**Calculated volume per atom, formation energy and lattice thermal conductivity at 300 K of crystals that contain zinc**

We calculated the volume per atom, formation energy and lattice thermal conductivity at 300 K of 6 crystals that contain zinc with PET-MAD-S 1.6 in UPET. The results are collected in the table below.

```
crystal               volume per atom (Å³)  formation energy (eV/atom)  lattice thermal conductivity at 300 K (W/(m K))
MgZn3S4 (I-42m)                       20.3                      -1.178                                            20.66
Zn4SeS3 (P-43m)                       20.4                      -0.979                                            20.64
Zn5Cd2S7 (R3m)                        21.1                      -0.941                                             8.54
ZnSnAsP (I2_12_12_1)                  23.9                      -0.268                                            22.62
ZnGaAgSe3 (Cm)                        24.2                      -0.630                                             2.38
Zn4Te2SeS (P3m1)                      24.8                      -0.714                                             9.37
```

As a rule of thumb for this table, the larger the volume per atom, the higher the formation energy. Not every pair of crystals follows it. The tendency does not hold for Zn4Te2SeS and ZnSnAsP. For Zn4Te2SeS, the volume per atom is 24.8 Å³ and the formation energy is -0.714 eV/atom. For ZnSnAsP, they are 23.9 Å³ and -0.268 eV/atom. So Zn4Te2SeS has the larger volume per atom but the lower formation energy. ZnSnAsP has the highest formation energy, -0.268 eV/atom. MgZn3S4 has the lowest, -1.178 eV/atom.